We calculated distance to the site's neighbours and density of states near the Fermi level for 12 point defects in crystals that contain tin with PBE, using VASP 6.6.1. The table gives the results.

\begin{tabular}{lrrrr}
\hline
crystal & crystal structure & defect & mean distance to neighbours (Å) & DOS within 0.4 eV of the Fermi level (states/eV per atom) \\
\hline
FeCo2Sn3 & Pmma & 16.7\% Ge & 2.542 & 0.9 \\
Ni2CuSn & Amm2 & Ga-doped, cell of 32 atoms & 2.616 & 0.6 \\
ScSn2 & I4\_1/amd & 25\% Hf & 3.257 & 0.4 \\
NiCuAgSn & Pmm2 & 12.5\% In & 2.826 & 0.4 \\
SnO & – & 25\% F, sheet & 2.408 & 0.4 \\
PtSn4 & Ccce & 25\% Pd & 2.835 & 0.4 \\
CuAuSn2 & P3m1 & 11.1\% Li & 2.828 & 0.4 \\
CuSnO2 & – & 11.1\% Ga, sheet & 1.907 & 0.2 \\
Ge3Sn & P3m1 & 25\% Ga & 2.487 & 0.2 \\
GeSn7 & P-43m & P-doped, cell of 32 atoms & 2.702 & 0.1 \\
MgCdSn2Se4 & Cmmm & 6.25\% Cl & 3.080 & 0.1 \\
Si3Ge3Sn4 & Imm2 & 12.5\% Al & 2.591 & 0.1 \\
\hline
\end{tabular}

There is no evident relation between the distance to the site's neighbours and the density of states near the Fermi level among the crystals listed. The distance to the site's neighbours ranges from 1.907 Å for CuSnO2 with 11.1% Ga to 3.257 Å for ScSn2 with 25% Hf. For Ga-doped Ni2CuSn and Si3Ge3Sn4 with 12.5% Al, the distance to the site's neighbours is nearly equal (2.616 Å, 2.591 Å), whereas the density of states near the Fermi level is clearly not (0.6 states/eV per atom, 0.1 states/eV per atom).